Using VASP with r2SCAN+rVV10, I obtained volume per atom and formation energy for 10 crystals of space group Cm. These are listed in the table. The mean atomic mass is given by the formula and was not part of the calculations.

```
crystal      volume per atom (Å³)  mean atomic mass (u)  formation energy (eV/atom)
Si4GeSn3                     25.4                  67.6                        0.15
GaBi2SbTe6                   33.0                 137.5                       -0.20
BiSb3Te2Se4                  29.5                 114.5                       -0.27
Bi3SbTe4S2                   31.4                 132.3                       -0.29
Sn8TeSe7                     28.0                 101.9                       -0.44
TiSn2Se2S4                   23.1                  63.5                       -0.81
Al2Ga2PN3                    12.9                  33.3                       -0.83
TaWS4                        18.7                  82.2                       -1.12
Cd3GeO4                      13.6                  59.2                       -1.24
BaSn3O4                      18.1                  69.7                       -1.66
```

The largest value of volume per atom in this set, 33.0 Å³, is that of GaBi2SbTe6. The smallest, 12.9 Å³, is that of Al2Ga2PN3. On the whole, a higher mean atomic mass goes with a larger volume per atom in this table. This does not hold for TaWS4 and Si4GeSn3. Although TaWS4 has the higher mean atomic mass (82.2 u against 67.6 u), its volume per atom of 18.7 Å³ is smaller than that of Si4GeSn3, 25.4 Å³. I record a further deviation for BaSn3O4 relative to TiSn2Se2S4: the mean atomic mass of BaSn3O4 (69.7 u) is higher than that of TiSn2Se2S4 (63.5 u), whereas the volume per atom of BaSn3O4 (18.1 Å³) is smaller than that of TiSn2Se2S4 (23.1 Å³).